Using PBE in Quantum ESPRESSO, we computed the maximum shift of a host atom, gap between filled and empty levels, maximum atomic spin moment and outward shift of the neighbours of 6 point defects in crystals that contain hafnium. The table summarizes these results.

| crystal | crystal structure | defect | max. shift of a host atom (Å) | gap between filled and empty levels (eV) | max. spin moment of an atom (μB) | mean outward shift of neighbours (Å) |
|---|---|---|---|---|---|---|
| ZrHfSi2O8 | I-4m2 | Si vacancy (site 2 of 2), cell of 35 atoms | 0.11 | 0.00 | 0.8 | 0.075 |
| Hf2TiVO8 | P2/m | V-on-Hf antisite, cell of 24 atoms | 0.20 | 0.05 | 0.8 | -0.093 |
| HfO2 | P4_2/nmc | Hf vacancy, cell of 23 atoms | 0.21 | 0.16 | 0.6 | 0.098 |
| Zr2HfSiO8 | Cmm2 | Zr vacancy (site 2 of 2), cell of 23 atoms | 0.21 | 0.00 | 0.6 | 0.148 |
| HfSiGe2O8 | P2 | Ge vacancy (site 1 of 2), cell of 23 atoms | 0.36 | 0.00 | 0.5 | 0.211 |
| Hf2TiGeO8 | Cm | Hf vacancy (site 1 of 2), cell of 35 atoms | 0.67 | 0.00 | 0.5 | 0.205 |

At 0.67 Å, the Hf vacancy in Hf2TiGeO8 shows the largest maximum shift of a host atom of the set. The Si vacancy in ZrHfSi2O8 shows the smallest, with 0.11 Å. A larger maximum shift of a host atom usually goes with a smaller maximum atomic spin moment in this set.